Table of minimum direct gap and effective electron mass, crystals of two elements

For 12 crystals of two elements, the minimum direct gap and effective electron mass were calculated in GPAW with LDA. The results are tabulated here. All structures had been relaxed with PBE prior to the calculations. Unlike the other columns, the mean atomic mass follows directly from the formula.

```
crystal,structure,minimum direct gap (eV),electron mass (mₑ),mean atomic mass (u)
SnO2,P6_322,1.891,0.484,50
AlP,R-3m,0.677,0.215,29
GeO2,P6_322,3.136,0.549,35
SnS2,Fd-3m,1.059,0.428,61
SrF2,Pnma,6.615,0.470,42
Nb2O5,Pmm2,2.060,0.560,38
Si3N4,P31c,4.563,0.710,20
CaF2,Pnma,7.100,0.518,26
ZnTe,wurtzite,0.919,0.066,96
Nb2O5,Pbam,2.479,0.983,38
MgTe,P6_3mc,2.125,0.159,76
ZnS,P6_3mc,1.808,0.153,49
```

Of all entries, Nb2O5 (Pbam) shows the largest effective electron mass (0.983 mₑ) and ZnTe the smallest effective electron mass (0.066 mₑ). In most cases, the effective electron mass is smaller where the mean atomic mass is higher.

Nb2O5 (Pbam) runs against this: its mean atomic mass is higher than that of CaF2 (38 u against 26 u), yet its effective electron mass is larger (0.983 mₑ against 0.518 mₑ). Mean effective electron mass: 0.644 mₑ for the 4 crystals that contain oxygen, 0.340 mₑ for the rest.